Below are 7 films with (100) faces with their ionisation energy, band gap and electron affinity. All values were calculated in CP2K at the optB88-vdW level. Geometries: taken from a prior relaxation with PBEsol.

```
crystal          crystal structure    film  ionisation energy (eV)  band gap (eV)  electron affinity (eV)
CsScF4(100)                  I-4m2  12.2 Å                     8.0            5.4                    2.63
ZrTiO4(100)                 Pmn2_1   7.8 Å                     7.6            3.9                    3.70
Li2SnO3(100)                Cmc2_1  10.1 Å                     6.4            2.6                    3.89
Al2InP3(100)                 I-4m2   4.0 Å                     6.0            2.0                    3.99
ZnCd4Se3S2(100)               Imm2   6.2 Å                     5.8            1.7                    4.12
Zn5TeSe2S2(100)               Imm2   8.0 Å                     5.4            1.5                    3.93
In5SbP4(100)                 I-4m2   4.3 Å                     4.8            1.0                    3.76
```

CsScF4(100) has the highest ionisation energy, at 8.0 eV. In5SbP4(100) has the lowest, at 4.8 eV. Listing by ionisation energy or by band gap gives the same sequence throughout the table.